I ran PBEsol+D3 calculations in SIESTA for 10 films with (11-20) faces, and the table collects their electron affinity and minimum direct gap. The crystal structures were relaxed with PBEsol before these calculations.

| crystal | crystal structure | film | electron affinity (eV) | minimum direct gap (eV) |
|---|---|---|---|---|
| LaGaO3(11-20) | R-3c | 5.5 Å | 2.9 | 3.1 |
| MgZnTe2(11-20) | R3m | 4.4 Å | 2.7 | 3.0 |
| LiAlS2(11-20) | P3m1 | 5.6 Å | 3.3 | 2.9 |
| CsLuS2(11-20) | P6_3/mmc | 9.9 Å | 1.7 | 2.0 |
| AlInO3(11-20) | R3c | 7.7 Å | 4.8 | 1.8 |
| Al4GaP5(11-20) | R3m | 7.7 Å | 4.3 | 1.5 |
| GaSb(11-20) | wurtzite | 4.3 Å | 3.7 | 1.3 |
| Mg3ZnS4(11-20) | R-3m | 9.1 Å | 3.6 | 1.2 |
| Mg3P2(11-20) | P-3m1 | 6.2 Å | 3.8 | 0.7 |
| Ga5As3P2(11-20) | R3m | 5.9 Å | 4.9 | 0.5 |

As a rule, the larger the minimum direct gap, the smaller the electron affinity, although the trend is not strict. One case against the trend: for AlInO3(11-20) the minimum direct gap is 1.8 eV and the electron affinity is 4.8 eV, for Mg3ZnS4(11-20) the minimum direct gap is 1.2 eV and the electron affinity is 3.6 eV. The larger minimum direct gap here comes with the larger electron affinity.